Mean nearest-neighbour distance and Debye temperature of crystals of space group Pmmm

Calculations with HSE06, run in the unnamed plane-wave code, provide the mean nearest-neighbour distance and Debye temperature of the 11 crystals of space group Pmmm listed below.

```
crystal     mean nearest-neighbour distance (Å)  elastic Debye temperature (K)
VNi4Mo                                    2.486                         478.42
VPdPt                                     2.671                         368.14
AlNiCuIr                                  2.508                         404.22
NiCuPd4Sn2                                2.700                         300.66
ZrTa3C4                                   2.232                         634.63
HfTa3C4                                   2.230                         600.49
NiCuPdSb                                  2.649                         281.45
InNiCuPd                                  2.662                         332.92
Al4CoNi2Ir                                2.484                         513.80
Ta3MoC4                                   2.202                         633.23
Al4CoNi2Rh                                2.481                         541.10
```

A higher Debye temperature is usually accompanied by a smaller mean nearest-neighbour distance in this table. Not every crystal fits. VPdPt has a higher Debye temperature than NiCuPdSb (368.14 K against 281.45 K), but a larger mean nearest-neighbour distance (2.671 Å against 2.649 Å). The extremes of the mean nearest-neighbour distance in this set are NiCuPd4Sn2, at 2.700 Å, and Ta3MoC4, at 2.202 Å, the former being the largest and the latter the smallest.